We calculated the mean nearest-neighbour distance and density for 11 crystals of space group Fmmm with PET-OMat-S in UPET 0.3.1. The results are given in the table. Unlike the other columns, the mean atomic mass was not calculated but taken from the chemical formula.

| crystal | mean atomic mass (u) | mean nearest-neighbour distance (Å) | density (g/cm³) |
|---|---|---|---|
| K2PtF4 | 50 | 2.2725 | 4.41 |
| FeMoB | 54 | 2.2800 | 8.32 |
| Mn | 55 | 2.4490 | 8.07 |
| VFe4 | 55 | 2.4558 | 7.82 |
| ZrMoSi | 72 | 2.6261 | 7.20 |
| Ta2Al9W | 66 | 2.7097 | 6.95 |
| W5Mo2 | 159 | 2.7491 | 16.41 |
| Hf2Nb3 | 127 | 2.8302 | 10.69 |
| InAu3 | 176 | 2.9237 | 15.49 |
| NaAuPb | 142 | 3.0017 | 9.25 |
| Pb2TeS | 144 | 3.0960 | 8.00 |

In this set, the mean nearest-neighbour distance ranged from 2.2725 Å for K2PtF4 to 3.0960 Å for Pb2TeS. Crystals with a larger mean nearest-neighbour distance mostly had a higher mean atomic mass as well, though the tendency was not strict. One exception was NaAuPb. Its mean nearest-neighbour distance of 3.0017 Å was larger than the 2.7491 Å of W5Mo2, but its mean atomic mass of 142 u was lower than the 159 u of W5Mo2.